Table of electron affinity, ionisation energy and minimum direct gap for films with (10-10) faces

Calculated electron affinity, ionisation energy and minimum direct gap (method PBEsol, code GPAW 26.7.0) are tabulated for 9 films with (10-10) faces.

| crystal | crystal structure | film | electron affinity (eV) | ionisation energy (eV) | minimum direct gap (eV) |
|---|---|---|---|---|---|
| Sn(10-10) | P6_3/mmc | 12.0 Å, H-capped | 4.19 | 4.4 | 0.2 |
| InSb(10-10) | wurtzite | 11.9 Å | 3.99 | 4.6 | 0.6 |
| SiGe(10-10) | wurtzite | 13.6 Å, H-capped | 3.69 | 4.3 | 0.6 |
| AgCl(10-10) | wurtzite | 14.6 Å | 4.97 | 6.4 | 1.4 |
| ZnSe(10-10) | – | 14 Å, Se at the surface | 4.05 | 5.7 | 1.6 |
| ZnTe(10-10) | – | 11 Å, Te at the surface | 3.48 | 5.2 | 1.7 |
| SiC(10-10) | P6_3mc | 8.0 Å, H-capped | 2.37 | 5.0 | 2.6 |
| RbZnBr3(10-10) | P6_3/mmc | 6.4 Å | 2.24 | 5.6 | 3.4 |
| BaCl2(10-10) | – | 14 Å, Cl at the surface | 2.27 | 6.9 | 4.6 |

Electron affinity and minimum direct gap mostly move in opposite directions in this set. ZnSe(10-10) has a larger electron affinity than SiGe(10-10), 4.05 eV against 3.69 eV, but a larger minimum direct gap, 1.6 eV against 0.6 eV. This runs against the trend. The electron affinity ranges from 2.24 eV for RbZnBr3(10-10) to 4.97 eV for AgCl(10-10).